The table lists the density and volume per atom of 12 crystals that contain silicon, calculated with MACE-MPA-0 in MACE. The column of mean atomic masses follows from the formulas and requires no calculation of the crystals.

```
crystal       structure  density (g/cm³)  volume per atom (Å³)  mean atomic mass (u)
CoNiMo2Si8         P2/m              5.2                14.121                    45
Si2Ge3Sn7          P3m1              5.2                29.686                    92
Nb2SiC           P4/mmm              6.7                13.976                    56
NbWSiC             Pmm2              9.8                13.438                    79
CoPdRu2Si8         P4mm              5.6                14.723                    49
HfNiSi4            P2/c              6.4                15.117                    58
TiSiO4           P2_1/c              4.2                 9.248                    23
SiGe2SnO8          Cmm2              5.8                 9.954                    35
Ni3Pt5Si8Ge8     I4/mmm              8.2                16.580                    82
NbSi7C8            P3m1              3.6                11.053                    24
Co4RuSi10        I4/mmm              5.1                13.382                    41
Pd2Pt2Si3Ge          Pm             10.3                15.367                    95
```

In general, the mean atomic mass is higher where the density is higher. Compared with Si2Ge3Sn7, Nb2SiC has a higher density (6.7 g/cm³ against 5.2 g/cm³) and nevertheless a lower mean atomic mass (56 u against 92 u). The heavier atoms of Si2Ge3Sn7 do not make it denser than Nb2SiC, because its volume per atom of 29.686 Å³ is sufficiently larger than the 13.976 Å³ of Nb2SiC. The density ranges from 3.6 g/cm³ for NbSi7C8 to 10.3 g/cm³ for Pd2Pt2Si3Ge. Although the density of Si2Ge3Sn7 (5.2 g/cm³) is close to that of Co4RuSi10 (5.1 g/cm³), their mean atomic mass differs markedly: 92 u against 41 u.